# Crystals of space group R-3m that contain nitrogen and their calculated Grüneisen parameter, basal-plane thermal expansion coefficient at 300 K, minimum optical phonon frequency and transverse speed of sound

What you see in the table are the Grüneisen parameter, basal-plane thermal expansion coefficient at 300 K, minimum optical phonon frequency and transverse speed of sound of 11 crystals of space group R-3m that contain nitrogen, calculated with PET-OMAD-S using UPET.

\begin{tabular}{lrrrr}
\hline
crystal & Grüneisen parameter at 300 K & basal-plane thermal expansion coefficient at 300 K (×10⁻⁶/K) & min. optical phonon at Γ (cm⁻¹) & transverse speed of sound (km/s) \\
\hline
CdCN2 & 1.14 & 8.18 & 192.1 & 2.110 \\
ZrHfN2 & 1.69 & 8.90 & 146.1 & 3.656 \\
NaSbN2 & 1.21 & 8.98 & 135.7 & 3.554 \\
Sc2GaInN4 & 1.88 & 9.91 & 92.2 & 3.772 \\
ScGaN2 & 1.90 & 9.92 & 147.0 & 4.112 \\
ScGaIn2N4 & 2.27 & 10.13 & 88.8 & 3.620 \\
Sc2AlInN4 & 1.95 & 10.47 & 117.5 & 4.578 \\
ZnGeN2 & 2.04 & 10.56 & 102.6 & 3.768 \\
YSc2InN4 & 2.02 & 10.60 & 101.2 & 4.382 \\
Sr2NCl & 1.56 & 13.43 & 107.1 & 2.712 \\
GaInN2 & 2.47 & 17.27 & 129.5 & 3.335 \\
\hline
\end{tabular}

Of all the crystals here, GaInN2 has the largest Grüneisen parameter, at 2.47, and CdCN2 has the smallest, at 1.14. The basal-plane thermal expansion coefficient at 300 K and the Grüneisen parameter mostly go up together here. Where the basal-plane thermal expansion coefficient at 300 K is larger, the Grüneisen parameter is usually larger too. One pair that breaks the pattern is Sr2NCl and ScGaIn2N4. The basal-plane thermal expansion coefficient at 300 K of Sr2NCl is 13.43 ×10⁻⁶/K and that of ScGaIn2N4 is 10.13 ×10⁻⁶/K, yet the Grüneisen parameter of Sr2NCl, 1.56, is smaller than the 2.27 of ScGaIn2N4. For the 5 crystals that contain indium, the Grüneisen parameter averages 2.12, compared with 1.59 for the remaining ones.